The elastic constant C44, shear modulus and density of crystals of space group I-4m2 that contain selenium

For 10 crystals of space group I-4m2 that contain selenium, the elastic constant C44, shear modulus and density were calculated with r2SCAN in the unnamed code, and the results are collected in the following table.

<table>
<tr><th>crystal</th><th>C44 (GPa)</th><th>shear modulus (GPa)</th><th>density (g/cm³)</th></tr>
<tr><td>Zn5Se2S3</td><td>45.8</td><td>33.2</td><td>4.64</td></tr>
<tr><td>In2CuAsSe2</td><td>33.3</td><td>24.6</td><td>5.62</td></tr>
<tr><td>BeCd2Se2S</td><td>29.3</td><td>23.2</td><td>5.00</td></tr>
<tr><td>In2CuSbSe2</td><td>28.3</td><td>21.4</td><td>5.67</td></tr>
<tr><td>Cd5Se2S3</td><td>24.1</td><td>16.2</td><td>5.07</td></tr>
<tr><td>Mg2Cd3Se5</td><td>23.6</td><td>16.1</td><td>4.67</td></tr>
<tr><td>Cd2HgSe2S</td><td>22.5</td><td>15.2</td><td>6.11</td></tr>
<tr><td>In2CuBiSe2</td><td>22.3</td><td>17.9</td><td>6.33</td></tr>
<tr><td>ZrHfSe4</td><td>21.8</td><td>30.8</td><td>6.05</td></tr>
<tr><td>In2AgBiSe2</td><td>17.8</td><td>14.0</td><td>6.21</td></tr>
</table>

The density and the elastic constant C44 are broadly related in the opposite sense, a higher density usually going with a lower elastic constant C44. The tendency does not hold for In2CuAsSe2 and Mg2Cd3Se5. Here In2CuAsSe2 has the higher density (5.62 g/cm³, against 4.67 g/cm³ for Mg2Cd3Se5), but its elastic constant C44, 33.3 GPa, is higher than the 23.6 GPa found for Mg2Cd3Se5. In the series In2CuAsSe2 5.62 g/cm³, In2CuSbSe2 5.67 g/cm³, In2CuBiSe2 6.33 g/cm³, in which a single element is replaced by the next one down its group, the density rises at each step. When the 4 crystals that contain indium are taken separately, their densities average 5.96 g/cm³. The other crystals average 5.26 g/cm³.